For this report I calculated the mean nearest-neighbour distance, formation energy and density of 10 crystals that contain hafnium with r2SCAN, using the unnamed plane-wave code, and the results are collected in the table. Unlike the other columns, the mean atomic mass comes from the formula and not from the calculations.

```
crystal                 mean atomic mass (u)  mean nearest-neighbour distance (Å)  formation energy (eV/atom)  density (g/cm³)
Sr2ZrHfO6 (P4/mcc)                     54.09                                2.186                     -3.6168             6.51
Ba4Hf2TiNbO12 (I4/mmm)                 61.95                                2.201                     -3.4512             7.37
HfCu2GeO4 (P-3m1)                      55.28                                1.900                     -1.4166             6.77
HfNb2Si6 (C222)                        59.20                                2.593                     -0.5181             6.55
Hf4Co7Ge6 (Im-3m)                      91.90                                2.489                     -0.5118            11.02
Hf2AgSb3 (P-4m2)                      138.36                                2.919                     -0.3790            10.08
HfZn3AlGa2 (P1)                        77.29                                2.745                     -0.1842             7.24
HfCo4Ge6 (I-42m)                       77.27                                2.341                     -0.1694             8.77
HfCu3 (P6_3/mmc)                       92.28                                2.602                      0.0337            10.75
HfZnBi (P4/mmm)                       150.95                                3.048                      0.0537            10.98
```

As far as I can see, the mean atomic mass tends to be higher where the mean nearest-neighbour distance is larger, with some exceptions. An example that breaks the pattern is HfNb2Si6 compared with HfCo4Ge6. Its mean nearest-neighbour distance (2.593 Å) is larger than that of HfCo4Ge6 (2.341 Å), and still its mean atomic mass (59.20 u) is lower than the 77.27 u of HfCo4Ge6. The mean nearest-neighbour distance ranges from 1.900 Å for HfCu2GeO4 to 3.048 Å for HfZnBi.